Below are the volume per atom, density and c-axis product of resistivity and mean free path of 11 crystals of space group P-6m2. The values come from r2SCAN calculations done in the unnamed plane-wave code, not from measurement.

| crystal | volume per atom (Å³) | density (g/cm³) | c-axis product of resistivity and mean free path (×10⁻¹⁶ Ω m²) |
|---|---|---|---|
| PtRu5 | 13.82 | 14.0 | 8.1 |
| WMoN2 | 10.01 | 12.8 | 4.9 |
| Cu3Pt | 12.73 | 12.6 | 11.7 |
| CuRu5 | 13.31 | 11.8 | 10.9 |
| TiTa2CN2 | 10.68 | 11.7 | 14.0 |
| AgPd2Sn | 19.49 | 9.4 | 16.3 |
| TiNbCu2 | 14.68 | 7.6 | 12.4 |
| ZrTiN2 | 10.79 | 6.4 | 8.1 |
| ZrTi | 20.37 | 5.7 | 33.5 |
| LaAlGe | 23.67 | 5.6 | 55.2 |
| LaAlGa | 24.70 | 5.3 | 21.9 |

At the top of the range in c-axis product of resistivity and mean free path sits LaAlGe with 55.2 ×10⁻¹⁶ Ω m², and at the bottom WMoN2 with 4.9 ×10⁻¹⁶ Ω m². As a rule, the c-axis product of resistivity and mean free path tends to be larger where the volume per atom is larger. An example that does not fit is PtRu5, whose volume per atom (13.82 Å³) is larger than that of TiTa2CN2 (10.68 Å³), although its c-axis product of resistivity and mean free path (8.1 ×10⁻¹⁶ Ω m²) is smaller than that of TiTa2CN2 (14.0 ×10⁻¹⁶ Ω m²).